### Crystals of three elements: calculated formation energy, mean nearest-neighbour distance and maximum zone-centre phonon frequency without LO shift

We report the formation energy, mean nearest-neighbour distance and maximum zone-centre phonon frequency without LO shift of 11 crystals of three elements, calculated at the SevenNet-l3i5 level with SevenNet.

<table>
<tr><th>crystal</th><th>structure</th><th>formation energy (eV/atom)</th><th>mean nearest-neighbour distance (Å)</th><th>max. phonon at Γ, no LO shift (cm⁻¹)</th></tr>
<tr><td>Cu5AgPb2</td><td>Amm2</td><td>0.18</td><td>2.6421</td><td>191</td></tr>
<tr><td>CuPtW2</td><td>Pmm2</td><td>0.05</td><td>2.6780</td><td>221</td></tr>
<tr><td>AlCo4Ge</td><td>P-6m2</td><td>-0.23</td><td>2.3684</td><td>360</td></tr>
<tr><td>Ti2AlCu</td><td>Pmmm</td><td>-0.26</td><td>2.7046</td><td>353</td></tr>
<tr><td>CoPdGe2</td><td>P2_1</td><td>-0.26</td><td>2.3983</td><td>257</td></tr>
<tr><td>MgSiAs2</td><td>Pna2_1</td><td>-0.32</td><td>2.4418</td><td>360</td></tr>
<tr><td>NbNi2Rh</td><td>P4/mmm</td><td>-0.33</td><td>2.6697</td><td>228</td></tr>
<tr><td>ErZnPb</td><td>half-Heusler</td><td>-0.34</td><td>2.8770</td><td>154</td></tr>
<tr><td>LaMoSb3</td><td>Pbcm</td><td>-0.51</td><td>2.9493</td><td>200</td></tr>
<tr><td>Pb5Se4S</td><td>Immm</td><td>-0.56</td><td>3.0686</td><td>174</td></tr>
<tr><td>ZnPtO3</td><td>Cmcm</td><td>-0.73</td><td>2.0479</td><td>656</td></tr>
</table>

Among these crystals, ZnPtO3 has the highest maximum zone-centre phonon frequency without LO shift (656 cm⁻¹) and ErZnPb the lowest (154 cm⁻¹). Crystals with a larger mean nearest-neighbour distance tend to have a lower maximum zone-centre phonon frequency without LO shift. An exception appears for Ti2AlCu and Cu5AgPb2, where Ti2AlCu has the larger mean nearest-neighbour distance (2.7046 Å against 2.6421 Å) but a higher maximum zone-centre phonon frequency without LO shift (353 cm⁻¹ against 191 cm⁻¹). The mean maximum zone-centre phonon frequency without LO shift comes to 173 cm⁻¹ across the 3 crystals that contain lead, and to 329 cm⁻¹ across the others.